Transverse speed of sound and density across crystals of space group P2/m

Here are 19 crystals of space group P2/m with their transverse speed of sound and density. The values come from PET-OMat-S calculations run in UPET. No calculation is behind the mean atomic mass. It is read off the formula.

| crystal | transverse speed of sound (km/s) | mean atomic mass (u) | density (g/cm³) |
|---|---|---|---|
| AlCo3Ni4 | 3.1 | 55 | 8.223 |
| Ba2Mg3Zr2Co2 | 2.1 | 72 | 4.696 |
| HfCr2AlN4 | 4.5 | 46 | 7.965 |
| Al7Co | 2.7 | 31 | 3.396 |
| CoRh | 3.0 | 81 | 10.649 |
| Co2CuAg3 | 1.7 | 84 | 9.496 |
| Al8CoNi4Rh | 4.0 | 44 | 5.396 |
| CoNiAu2Sn4 | 1.9 | 123 | 10.242 |
| CoNiPd2 | 2.7 | 83 | 10.306 |
| HfV7N8 | 4.2 | 40 | 7.297 |
| Ta3NbO8 | 3.4 | 64 | 8.755 |
| CrMoSe2C2 | 3.4 | 55 | 6.183 |
| Zr3HfCu2 | 2.3 | 97 | 8.331 |
| TiNb2N3 | 3.6 | 46 | 7.200 |
| Fe3Co3Ni2 | 2.7 | 58 | 8.591 |
| Fe5Co2Ni3 | 2.6 | 57 | 8.477 |
| Ag2Au2Pt | 1.4 | 161 | 15.539 |
| CdGeSn4Se3S3 | 2.0 | 83 | 5.495 |
| TiTaNb2C4 | 4.4 | 58 | 8.656 |

HfCr2AlN4 has the highest transverse speed of sound in the table at 4.5 km/s, and Ag2Au2Pt the lowest at 1.4 km/s. Mean atomic mass and transverse speed of sound tend to move in opposite directions here. The crystals with a higher mean atomic mass mostly show a lower transverse speed of sound. TiTaNb2C4 and Al7Co go against this. TiTaNb2C4 has the higher mean atomic mass of the two (58 u against 31 u), yet its transverse speed of sound is higher: 4.4 km/s against 2.7 km/s. The 3 crystals that contain nitrogen have a mean transverse speed of sound of 4.1 km/s, the others one of 2.7 km/s.